For each of 8 crystals that contain germanium, the table gives transverse speed of sound, minimum direct gap, elastic constant C44 and bulk modulus. The values come from calculations with PBEsol, carried out in the unnamed code.

\begin{tabular}{lrrrrr}
\hline
crystal & structure & transverse speed of sound (km/s) & minimum direct gap (eV) & C44 (GPa) & bulk modulus (GPa) \\
\hline
Cs2Ge2O3 & R-3m & 2.10 & 0.96 & 10.18 & 28.1 \\
GeSb2O6 & R3 & 2.45 & 1.91 & 34.19 & 69.9 \\
Al4GeSb2Se & I-42m & 2.73 & 0.67 & 37.52 & 55.9 \\
MgCdGe2P4 & I-4 & 2.96 & 1.32 & 45.94 & 71.0 \\
SiGe4 & R-3m & 3.32 & 0.28 & 47.11 & 73.2 \\
Si9Ge5 & R3m & 4.08 & 0.85 & 52.28 & 84.8 \\
ZnGeP2 & I-42d & 3.49 & 1.24 & 66.07 & 83.4 \\
TiMnRhGe & F-43m & 3.48 & 0.20 & 105.54 & 227.6 \\
\hline
\end{tabular}

Where the elastic constant C44 is higher, the bulk modulus is mostly higher as well. Against the trend, Al4GeSb2Se, although its elastic constant C44 (37.52 GPa) is higher than that of GeSb2O6 (34.19 GPa), has a bulk modulus of 55.9 GPa, which is lower than the 69.9 GPa of GeSb2O6. Of all entries, TiMnRhGe has the highest bulk modulus, 227.6 GPa, and Cs2Ge2O3 the lowest bulk modulus, 28.1 GPa.